## Point defects in crystals that contain phosphorus compared by defect formation energy and outward shift of the neighbours

Here 9 point defects in crystals that contain phosphorus appear with their defect formation energy and outward shift of the neighbours, each computed with PBE using VASP.

\begin{tabular}{lrrrr}
\hline
crystal & crystal structure & defect & defect formation energy (eV) & mean outward shift of neighbours (Å) \\
\hline
B6P & R-3m & P vacancy, cell of 27 atoms & 6.344 & 0.04 \\
GaAlP2 & P-4m2 & Ga vacancy, cell of 31 atoms & 4.560 & -0.05 \\
Al2Ga2PN3 & Cm & N vacancy (site 3 of 3), cell of 31 atoms & 3.225 & 0.00 \\
AlGa5As3P3 & Pm & As vacancy (site 2 of 3), cell of 23 atoms & 3.122 & -0.17 \\
AlGaSbP & R3m & Ga-on-P antisite, cell of 28 atoms & 1.598 & 0.04 \\
Al2AsP & P3m1 & As-on-P antisite, +1.2\% biaxial strain in the (0001) plane, cell of 36 atoms & 0.224 & 0.06 \\
LaY3P4 & I4/mmm & La-on-Y antisite (site 1 of 2), cell of 32 atoms & 0.154 & 0.06 \\
GaIn4AsP4 & R3m & As-on-P antisite (site 1 of 4), cell of 30 atoms & 0.056 & 0.07 \\
GaIn3Sb3P & Pmm2 & Sb-on-P antisite, cell of 32 atoms & -0.067 & 0.20 \\
\hline
\end{tabular}

A larger outward shift of the neighbours tends to go with a lower defect formation energy. The P vacancy in B6P and the As vacancy in AlGa5As3P3 go against this tendency: the P vacancy in B6P has the larger outward shift of the neighbours (0.04 Å against -0.17 Å), yet its defect formation energy is higher (6.344 eV against 3.122 eV).